Listed below are 14 crystals that contain nitrogen. For each, the density and mean nearest-neighbour distance were obtained by calculation with PET-MAD-S 1.6+D3(BJ) in UPET.

| crystal | density (g/cm³) | mean nearest-neighbour distance (Å) |
|---|---|---|
| H4CSN2 (P2_1/c) | 1.386 | 1.1427 |
| Al2B4SbN5 (Amm2) | 3.013 | 1.5175 |
| Al5BN6 (P1) | 3.240 | 1.7288 |
| Si3N4 (I-43d) | 3.511 | 1.7389 |
| AlBPN (P3m1) | 3.028 | 1.7742 |
| Al5GaN6 (Cm) | 3.815 | 1.8856 |
| ScAl3N4 (Pm) | 3.363 | 1.8976 |
| Al2GaN3 (P3m1) | 4.313 | 1.8982 |
| Al4GaInN6 (P1) | 4.640 | 1.9070 |
| B4Sb3N (Pmm2) | 6.018 | 1.9195 |
| YAlGa2N4 (Pm) | 5.153 | 1.9385 |
| Sc2Al2GaInN6 (C2) | 5.643 | 2.0723 |
| TiNF (half-Heusler) | 4.620 | 2.1135 |
| Sc4InN5 (C2/m) | 5.304 | 2.2170 |

The mean nearest-neighbour distance and the density tend to rise together across the table. The tendency does not hold for TiNF and B4Sb3N. With a mean nearest-neighbour distance of 2.1135 Å, TiNF exceeds B4Sb3N (1.9195 Å), but the density of TiNF, 4.620 g/cm³, is lower than that of B4Sb3N, 6.018 g/cm³.